Below are 10 single layers that contain iodine, each with its band gap and net spin moment per atom as calculated with HSE06 in VASP. All calculations use structures relaxed beforehand with PBEsol.

| crystal | band gap (eV) | net moment per atom (μB) |
|---|---|---|
| FeI2 | 0.00 | 1.3 |
| CoI2 | 0.00 | 0.3 |
| FeICl | 0.00 | 1.3 |
| CrGaS2I2 | 1.59 | 0.5 |
| CrIO | 1.82 | 1.0 |
| NiI2 | 2.29 | 0.7 |
| Na2ReI6 | 2.38 | 0.3 |
| Na2ReI4Br2 | 2.46 | 0.3 |
| Na2ReI3Br3 | 2.54 | 0.3 |
| MnICl | 3.04 | 1.7 |

Among the 3 crystals that contain rhenium, the mean net spin moment per atom is 0.3 μB, against 1.0 μB for all other entries. The net spin moment per atom does not follow the band gap in any clear way here.